Calculated maximum shift of a host atom, defect formation energy and outward shift of the neighbours for point defects in crystals that contain zirconium

For 11 point defects in crystals that contain zirconium, the maximum shift of a host atom, defect formation energy and outward shift of the neighbours were calculated with PET-OMAD-S, using UPET, and are listed in the table.

\begin{tabular}{lrrrrr}
\hline
crystal & crystal structure & defect & max. shift of a host atom (Å) & defect formation energy (eV) & mean outward shift of neighbours (Å) \\
\hline
ZrSnTe4 & – & Te vacancy (next to 1 Sn and 2 Zr), sheet, cell of 35 atoms & 0.63 & 0.716 & 0.56 \\
ZrTi3Si8 & Amm2 & Si vacancy (next to 2 Si, 4 Ti and 2 Zr), cell of 35 atoms & 0.37 & 1.242 & -0.05 \\
ZrHfAl4C5 & R3m & Hf-on-Al antisite (site 2 of 4), cell of 33 atoms & 0.14 & -0.296 & 0.08 \\
ZrTiSi4 & Amm2 & Si vacancy (site 3 of 4), cell of 29 atoms & 0.11 & 1.759 & -0.03 \\
ZrHfBe10 & P6/mmm & Be vacancy (site 3 of 3), cell of 35 atoms & 0.07 & 2.092 & 0.03 \\
Zr2AlN & P6\_3/mmc & Al vacancy, cell of 31 atoms & 0.06 & 2.694 & -0.01 \\
Zr3Cu4Si2 & P-62m & Si vacancy, cell of 26 atoms & 0.06 & 3.258 & 0.06 \\
ZrTiN2 & R-3m & Ti-on-Zr antisite, cell of 28 atoms & 0.06 & 0.102 & -0.06 \\
ZrHfCN & R3m & Zr-on-Hf antisite, +2\% biaxial strain in the (0001) plane, cell of 28 atoms & 0.03 & 0.036 & 0.02 \\
ZrHf3Mo8 & R3m & Hf vacancy (next to 3 Hf, 12 Mo and 1 Zr), cell of 35 atoms & 0.03 & 4.957 & 0.00 \\
ZrHf3C4 & Pmmm & Hf-on-Zr antisite, cell of 32 atoms & 0.01 & -0.166 & -0.01 \\
\hline
\end{tabular}

Across these entries, the maximum shift of a host atom and the outward shift of the neighbours vary without an evident pattern between them.

The energies refer to neutral defects, formed by exchanging atoms with the pure elements.